## Table of maximum atomic spin moment, lattice parameter a and density for crystals of space group Pmm2 that contain cobalt

The following table holds calculated maximum atomic spin moment, lattice parameter a and density for 7 crystals of space group Pmm2 that contain cobalt. The calculations used rev-vdW-DF2 and were run in VASP 6.6.1.

| crystal | max. spin moment of an atom (μB) | a (Å) | density (g/cm³) |
|---|---|---|---|
| AlCoBi2O6 | 2.82 | 3.68 | 7.821 |
| AlCoSb2O6 | 2.78 | 3.62 | 5.753 |
| CoSbSO2 | 1.65 | 3.55 | 5.596 |
| AlCoAs2O6 | 2.76 | 3.51 | 4.768 |
| CrCoS2Br2 | 2.77 | 3.45 | 4.455 |
| LaCoSO2 | 0.16 | 3.41 | 5.859 |
| FeCo3 | 2.35 | 2.48 | 8.973 |

A larger lattice parameter a is, for the most part, accompanied by a larger maximum atomic spin moment. CoSbSO2 and CrCoS2Br2 depart from this pattern. The lattice parameter a is larger for CoSbSO2 (3.55 Å) than for CrCoS2Br2 (3.45 Å), yet the maximum atomic spin moment of CoSbSO2, at 1.65 μB, is smaller than the 2.77 μB found for CrCoS2Br2. Averaged over the 3 crystals that contain aluminium, the lattice parameter a is 3.60 Å. Over the remaining crystals it is 3.22 Å. A nearly equal lattice parameter a, 3.45 Å for CrCoS2Br2 and 3.41 Å for LaCoSO2, does not mean a similar maximum atomic spin moment. The values are 2.77 μB and 0.16 μB. The series AlCoAs2O6 3.51 Å, AlCoSb2O6 3.62 Å, AlCoBi2O6 3.68 Å replaces one element by the next one down its group, and each replacement raises the lattice parameter a.